The table gives elastic constant C12, longitudinal speed of sound, elastic constant C44 and volume per atom of 16 crystals that contain iron. These are calculated values, obtained with MEAM in LAMMPS 22 Jul 2025.

| crystal | structure | C12 (GPa) | longitudinal speed of sound (km/s) | C44 (GPa) | volume per atom (Å³) |
|---|---|---|---|---|---|
| Mn2Fe3Co3 | R-3m | 142 | 5.932 | 59 | 11.7 |
| MnFe2 | CdI2 type | 79 | 5.685 | 63 | 11.9 |
| FeCo2Ni | P3m1 | 150 | 5.975 | 70 | 11.2 |
| FeCo3Ni | R3m | 143 | 5.946 | 70 | 11.2 |
| CrFeNi2 | P4mm | 85 | 5.595 | 76 | 11.5 |
| MnFeNi2 | P4mm | 81 | 5.475 | 76 | 11.6 |
| Fe3CoNi2 | P4/mmm | 82 | 5.791 | 85 | 11.5 |
| Fe2Ni | I4/mmm | 99 | 5.604 | 86 | 11.6 |
| FeCoNi2 | P4mm | 83 | 5.820 | 89 | 11.2 |
| CrFe2Co2Ni7 | P-4m2 | 152 | 5.920 | 99 | 11.2 |
| FeCo4Ni3 | P-4m2 | 173 | 6.024 | 101 | 11.2 |
| Mn3Fe5 | Im-3m | 129 | 5.845 | 111 | 11.9 |
| FeCo2Ni | P4/mmm | 147 | 6.229 | 122 | 11.2 |
| MnFeCo2 | P4/mmm | 192 | 5.713 | 123 | 11.5 |
| Fe9Co5Ni2 | P4/mmm | 189 | 5.981 | 143 | 11.6 |
| Fe8Co7Ni | P4/mmm | 193 | 6.176 | 153 | 11.7 |

The longitudinal speed of sound ranges from 5.475 km/s for MnFeNi2 to 6.229 km/s for FeCo2Ni (P4/mmm). Crystals with a higher elastic constant C12 mostly have a higher longitudinal speed of sound as well. MnFeCo2 and FeCo3Ni go against this. MnFeCo2 has the higher elastic constant C12 (192 GPa against 143 GPa), yet its longitudinal speed of sound is lower: 5.713 km/s against 5.946 km/s. The same kind of exception occurs for Fe2Ni and Fe3CoNi2. Fe2Ni has the higher elastic constant C12, 99 GPa compared with 82 GPa. Its longitudinal speed of sound, however, is lower, 5.604 km/s compared with 5.791 km/s. The 11 crystals that contain cobalt have a mean longitudinal speed of sound of 5.955 km/s. The others average 5.641 km/s.